# Computed Debye temperature, mean nearest-neighbour distance and elastic constant C11 of crystals that contain tellurium

The following table summarizes calculated Debye temperature, mean nearest-neighbour distance and elastic constant C11 for 10 crystals that contain tellurium. The calculations employed Stillinger-Weber as implemented in LAMMPS.

\begin{tabular}{lrrr}
\hline
crystal & elastic Debye temperature (K) & mean nearest-neighbour distance (Å) & C11 (GPa) \\
\hline
ZnHg3Te4 (P-4m2) & 150.04 & 2.743 & 70.1 \\
HgZnTe2 (P-4m2) & 164.31 & 2.689 & 75.9 \\
Cd4Te3Se (P-4m2) & 201.97 & 2.745 & 76.2 \\
Cd2HgTe2S (P3m1) & 193.97 & 2.661 & 76.8 \\
Cd5HgTe3S3 (P3m1) & 218.35 & 2.600 & 80.1 \\
Hg6TeS5 (P3m1) & 183.40 & 2.554 & 91.1 \\
Cd6TeS5 (P3m1) & 295.45 & 2.543 & 109.3 \\
Zn6TeSe5 (P3m1) & 279.76 & 2.469 & 133.9 \\
Zn2TeS (R3m) & 312.48 & 2.440 & 175.2 \\
Zn5TeS4 (R3m) & 336.14 & 2.373 & 185.9 \\
\hline
\end{tabular}

- Of all entries, Zn5TeS4 shows the highest elastic constant C11, 185.9 GPa, whereas the elastic constant C11 of ZnHg3Te4, 70.1 GPa, is the lowest.
- Crystals with a larger mean nearest-neighbour distance tend to have a lower elastic constant C11.
- One departure from the trend concerns Cd4Te3Se and ZnHg3Te4: the mean nearest-neighbour distance of Cd4Te3Se is larger (2.745 Å versus 2.743 Å), yet its elastic constant C11 (76.2 GPa) is higher than that of ZnHg3Te4 (70.1 GPa).
- The mean elastic constant C11 is 78.8 GPa for the 5 crystals that contain mercury and 136.1 GPa for all others.